We ran r2SCAN calculations in VASP 6.6.1 for 12 crystals of space group Cmcm. The table shows the resulting maximum atomic spin moments. Before these calculations, the structures were relaxed with a different method, PBE+U. The mean atomic mass is taken from the formula. It is not a result of the calculations.

| crystal | mean atomic mass (u) | max. spin moment of an atom (μB) |
|---|---|---|
| InNiF5 | 38.4 | 1.8 |
| Na4NiAuO5 | 38.9 | 1.9 |
| SrCa2V2O7 | 31.8 | 0.9 |
| Cs3NiCuO4 | 65.0 | 0.0 |
| Ca4MnAuO6 | 42.4 | 4.0 |
| LiNiGeO4 | 28.9 | 1.4 |
| KZrCoF7 | 32.2 | 2.8 |
| Ni2SbAsO6 | 41.0 | 1.7 |
| Sr3CrRu2O9 | 44.1 | 2.6 |
| VMnNiO4 | 32.7 | 4.5 |
| MnIn3Fe2O9 | 43.7 | 4.0 |
| Mn3Ni2O7 | 32.8 | 3.9 |

Knowing the maximum atomic spin moment of a crystal in this table does not help you guess its mean atomic mass. Take the 4 crystals that contain manganese. On average, their maximum atomic spin moment is 4.1 μB. The other crystals average 1.6 μB. The maximum atomic spin moment is largest for VMnNiO4 (4.5 μB) and smallest for Cs3NiCuO4 (0.0 μB).